Below are the density of states near the Fermi level and work function of 17 sheets that contain selenium. All values come from r2SCAN calculations run in GPAW. For the structures, we relied on a prior relaxation with PBEsol.

| crystal | DOS within 0.2 eV of the Fermi level (states/eV per atom) | work function (eV) |
|---|---|---|
| TiSnSe4 | 0.174 | 5.916 |
| Nb2Se3S | 0.727 | 5.773 |
| TaMoSe4 | 0.536 | 5.561 |
| NbSnSe4 | 0.409 | 5.447 |
| TiSe2 | 0.243 | 5.393 |
| MoSnSe4 | 0.568 | 5.365 |
| TiMo2Se6 | 0.243 | 5.326 |
| NbCrSe4 | 0.261 | 5.276 |
| TiMoSe4 | 0.523 | 5.142 |
| HfNbSe4 | 0.370 | 5.109 |
| TaNbSe2S2 | 0.474 | 5.081 |
| NbFeSe4 | 0.214 | 4.952 |
| HfWSe4 | 0.506 | 4.943 |
| NbTeSe | 0.676 | 4.786 |
| TiMoTe2Se2 | 0.465 | 4.783 |
| NiSe | 1.206 | 4.652 |
| Re3Se2S4 | 0.318 | 4.317 |

We see no clear link between the density of states near the Fermi level and the work function for these crystals.